**Computed outward shift of the neighbours and maximum shift of a host atom in point defects in crystals that contain arsenic**

Calculations with LDA, performed in VASP, provide the outward shift of the neighbours and maximum shift of a host atom of the 15 point defects in crystals that contain arsenic gathered in the following table.

\begin{tabular}{lrrrr}
\hline
crystal & crystal structure & defect & mean outward shift of neighbours (Å) & max. shift of a host atom (Å) \\
\hline
Ga2InAs3 & Imm2 & As vacancy (next to 3 Ga and 1 In), cell of 29 atoms & -0.23 & 1.0 \\
Ga6Sb5As & P3m1 & Sb vacancy (site 3 of 5), cell of 35 atoms & -0.63 & 1.0 \\
In6SbAs3N2 & P3m1 & As vacancy (site 3 of 3), cell of 35 atoms & -0.45 & 0.7 \\
In3AsP2 & P3m1 & In vacancy (site 6 of 6), cell of 35 atoms & -0.34 & 0.6 \\
Al4GaAs5 & Imm2 & As vacancy (next to 3 Al and 1 Ga), cell of 29 atoms & -0.29 & 0.5 \\
Al2SbAs & R3m & Al vacancy (next to 1 As and 3 Sb), +1.5\% biaxial strain in the (0001) plane, cell of 51 atoms & -0.38 & 0.4 \\
Al2InSb2As & I-4m2 & Sb-on-Al antisite, cell of 30 atoms & 0.24 & 0.4 \\
AlB3As2P2 & R3m & Al vacancy, cell of 31 atoms & -0.28 & 0.4 \\
Al3Sb2As & Imm2 & Al vacancy (next to 2 As and 2 Sb), cell of 29 atoms & -0.26 & 0.3 \\
AlAs & wurtzite & Al vacancy, cell of 47 atoms & -0.27 & 0.3 \\
Sc2ZrAs2Se2 & Pmmm & Se vacancy (next to 2 Sc and 2 Zr), cell of 27 atoms & 0.16 & 0.2 \\
Ga5InSbAs5 & P3m1 & As-on-Ga antisite (site 5 of 5), cell of 36 atoms & 0.14 & 0.2 \\
In2SbAs3 & P-6m2 & Sb-on-As antisite (next to 3 In and 3 Sb), cell of 24 atoms & 0.10 & 0.1 \\
Al5GaSb4As2 & C2 & As-on-Al antisite (site 2 of 5), cell of 36 atoms & 0.10 & 0.1 \\
Al2GaSbAs2 & P3m1 & Ga-on-Al antisite (next to 1 As and 3 Sb), cell of 24 atoms & -0.01 & 0.0 \\
\hline
\end{tabular}

A larger outward shift of the neighbours generally goes along with a smaller maximum shift of a host atom in this set. Among the departures from this tendency is the As vacancy in Ga2InAs3. Its outward shift of the neighbours of -0.23 Å exceeds the -0.38 Å of the Al vacancy in Al2SbAs, whereas its maximum shift of a host atom (1.0 Å) is larger than the 0.4 Å found for the Al vacancy in Al2SbAs. The Sb-on-Al antisite in Al2InSb2As and the Ga-on-Al antisite in Al2GaSbAs2 form one more exception. The outward shift of the neighbours is larger for the Sb-on-Al antisite in Al2InSb2As (0.24 Å) than for the Ga-on-Al antisite in Al2GaSbAs2 (-0.01 Å), whereas the maximum shift of a host atom of the Sb-on-Al antisite in Al2InSb2As is larger, with 0.4 Å against 0.0 Å for the Ga-on-Al antisite in Al2GaSbAs2. Among these crystals, the Sb-on-Al antisite in Al2InSb2As has the largest outward shift of the neighbours, at 0.24 Å, while the Sb vacancy in Ga6Sb5As has the smallest, at -0.63 Å.